Crystals that contain calcium, calculated bulk modulus, heat capacity at 300 K and linear thermal expansion coefficient at 300 K

Below are 9 crystals that contain calcium with their bulk modulus, heat capacity at 300 K and linear thermal expansion coefficient at 300 K. Each value was computed in VASP 6.6.1 at the PBEsol level.

| crystal | structure | bulk modulus (GPa) | isobaric heat capacity at 300 K (J/(K·mol of atoms)) | linear thermal expansion at 300 K (×10⁻⁶/K) |
|---|---|---|---|---|
| CaWO4 | I4_1/amd | 78.9 | 19 | 7.70 |
| CaTiO3 | R-3 | 147.6 | 19 | 7.05 |
| Ca3Ga3GeSn2H3 | R3 | 49.9 | 20 | 16.87 |
| CaPd2Si2 | I4/mmm | 115.5 | 24 | 12.07 |
| Ca2SeS | P4/mmm | 56.4 | 24 | 14.46 |
| SrCa3Se4 | Pm-3m | 50.1 | 24 | 14.91 |
| Ca2TeSe | P4/mmm | 45.1 | 25 | 16.52 |
| Ca2AgPd2 | Immm | 72.6 | 25 | 13.07 |
| CaIr2 | cubic Laves | 186.4 | 25 | 10.02 |

The bulk modulus is highest for CaIr2 and lowest for Ca2TeSe. The two values are 186.4 GPa and 45.1 GPa. In most cases, where the bulk modulus is higher, the linear thermal expansion coefficient at 300 K is smaller. Not all pairs follow the trend. Ca3Ga3GeSn2H3 has a higher bulk modulus than Ca2TeSe (49.9 GPa vs. 45.1 GPa). Its linear thermal expansion coefficient at 300 K is larger, though: 16.87 ×10⁻⁶/K vs. 16.52 ×10⁻⁶/K. Group 1: the 3 crystals that contain selenium, mean bulk modulus 50.5 GPa. Group 2: all others, mean bulk modulus 108.5 GPa.